Calculated values: mean nearest-neighbour distance and density of crystals that contain tin

For 17 crystals that contain tin I calculated mean nearest-neighbour distance and density with PBE. The runs were done in VASP 6.6.1, and the results are in the table. The average atomic mass column is taken from the chemical formula, not computed.

```
crystal	structure	mean nearest-neighbour distance (Å)	density (g/cm³)	mean atomic mass (u)
InAu2Sn2Sb	P-4m2	2.93	9.2	144.66
CaLaSn	P6_3/mmc	3.32	5.2	99.23
VSn2	Fddd	2.80	7.8	96.12
Ge2Sn	P6/mmm	2.95	6.6	87.99
Sn2SeS	Pmm2	2.85	5.4	87.11
Si4GeSn3	Pmm2	2.51	4.3	67.64
Si2Ge3Sn	I-4m2	2.48	4.5	65.46
Sn4O5	I4/m	2.23	6.1	61.65
SnGeSiC	Pmm2	2.13	5.2	57.86
WSnO5	Pm	1.91	6.5	54.65
Al2SnPbO6	R32	2.00	7.2	47.59
Si4Sn	Imma	2.43	3.3	46.21
TiSn2O6	C222	1.88	3.1	42.36
TiSnO4	P2_1/c	2.00	6.0	38.43
CaSc2SnO6	R3	2.10	4.5	34.47
Cr3SnO8	Pmmm	1.93	5.3	33.56
Si2GeSnO8	Pm	1.85	5.4	31.29
```

- In most cases, the crystal with the larger mean nearest-neighbour distance also has the higher mean atomic mass.
- Compare CaSc2SnO6 with WSnO5: mean nearest-neighbour distance 2.10 Å against 1.91 Å, so CaSc2SnO6 has the larger mean nearest-neighbour distance. Its mean atomic mass, 34.47 u, is still lower than the 54.65 u of WSnO5.
- InAu2Sn2Sb and Ge2Sn have nearly the same mean nearest-neighbour distance (2.93 Å and 2.95 Å) but clearly different mean atomic mass (144.66 u and 87.99 u).
- The mean nearest-neighbour distance of CaLaSn is the largest in the set (3.32 Å), and that of Si2GeSnO8 is the smallest (1.85 Å).

These results don't establish that all the crystals can be made. A few exist only on paper.